We calculate the band gaps of 10 crystals of space group Imm2 that contain antimony. We use r2SCAN and run the calculations in VASP. The table below shows the results. We take the structures as relaxed with PBE. We list the mean atomic mass for comparison. It comes from the formula, not from the calculations.

| crystal | band gap (eV) | mean atomic mass (u) |
|---|---|---|
| Al2In3Sb5 | 0.5 | 101 |
| TaNbSb2 | 0.0 | 129 |
| Al3Sb2As | 1.4 | 67 |
| Ba3SrBiSb | 0.0 | 138 |
| HfWSbP | 0.0 | 129 |
| Ga7Sb4P3 | 0.3 | 76 |
| AlGa3InSb5 | 0.2 | 96 |
| AlIn2Sb2As | 0.2 | 96 |
| Al7Sb4P3 | 1.0 | 55 |
| In7Sb4P3 | 0.0 | 99 |

Replace one element by the next one down its group: Al7Sb4P3 1.0 eV, Ga7Sb4P3 0.3 eV, In7Sb4P3 0.0 eV. The band gap decreases at each step. The band gap and the mean atomic mass tend to move in opposite directions. A larger band gap usually goes with a lower mean atomic mass. An exception is Al2In3Sb5 against AlGa3InSb5: Al2In3Sb5 has the larger band gap of the two (0.5 eV against 0.2 eV), yet its mean atomic mass of 101 u is higher than that of AlGa3InSb5 (96 u).

We cannot tell from these calculations whether all the crystals can be made. Some of them are so far only on paper.